This table records the calculated minimum optical phonon frequency, Debye temperature and formation energy for 11 crystals that contain selenium. All calculations were done with PET-OMat-S in UPET 0.3.1.

| crystal | structure | min. optical phonon at Γ (cm⁻¹) | elastic Debye temperature (K) | formation energy (eV/atom) |
|---|---|---|---|---|
| RbSr3AsSe2 | P4/mmm | 15.92 | 202.1 | −1.29 |
| Mg2Cd3SeS4 | R3m | 29.80 | 243.8 | −0.93 |
| Li3TaTe2Se2 | Cmm2 | 37.55 | 111.9 | −0.87 |
| Mg3CdTe2Se2 | Pmmm | −30.64 | 283.5 | −0.81 |
| Zn3Te2Se | Imm2 | 49.70 | 224.5 | −0.54 |
| ZnFe2Se4 | spinel | −29.71 | 270.1 | −0.29 |
| GeSn2Te2Se | P-3m1 | −58.24 | 211.3 | −0.27 |
| GeSnTeSe | R3m | 51.72 | 184.5 | −0.26 |
| ZnTlAsSe | R3m | 35.49 | 197.8 | −0.23 |
| Ni6SbSe2 | I4mm | 67.72 | 302.5 | −0.18 |
| CoCuSe2 | P3m1 | 46.06 | 163.3 | −0.10 |

The minimum optical phonon frequency did not follow the Debye temperature in any clear way across these crystals. Of the crystals in the table, Ni6SbSe2 had the highest Debye temperature, at 302.5 K, and Li3TaTe2Se2 the lowest Debye temperature, at 111.9 K. A negative number in the phonon table denoted an imaginary frequency. We read each such case as a sign that the structure was unstable in this form.